Values of mean nearest-neighbour distance, effective hole mass and formation energy across crystals of space group I-4

For this entry we calculated the mean nearest-neighbour distance, effective hole mass and formation energy of 6 crystals of space group I-4, using PBE as implemented in SIESTA.

\begin{tabular}{lrrr}
\hline
crystal & mean nearest-neighbour distance (Å) & hole mass (mₑ) & formation energy (eV/atom) \\
\hline
Al2Ga5InP8 & 2.41 & 0.23 & -0.4428 \\
In2HgSe4 & 2.66 & 0.20 & -0.5580 \\
GaInCdSe4 & 2.54 & 0.28 & -0.6309 \\
ZnAlGaSe4 & 2.45 & 0.36 & -0.7739 \\
MgZnGaCuS4 & 2.36 & 0.64 & -0.8612 \\
Mg5Te4Se & 2.74 & 0.46 & -0.9494 \\
\hline
\end{tabular}

Of all the entries, MgZnGaCuS4 has the largest effective hole mass, at 0.64 mₑ, and In2HgSe4 has the smallest, at 0.20 mₑ. Where the effective hole mass is larger, the formation energy is usually lower. An exception to watch for is Al2Ga5InP8. Its effective hole mass of 0.23 mₑ is above the 0.20 mₑ of In2HgSe4, and still its formation energy (-0.4428 eV/atom) is higher than that of In2HgSe4 (-0.5580 eV/atom). For the 3 entries that contain indium, the mean effective hole mass comes to 0.24 mₑ. For all other entries it is 0.49 mₑ.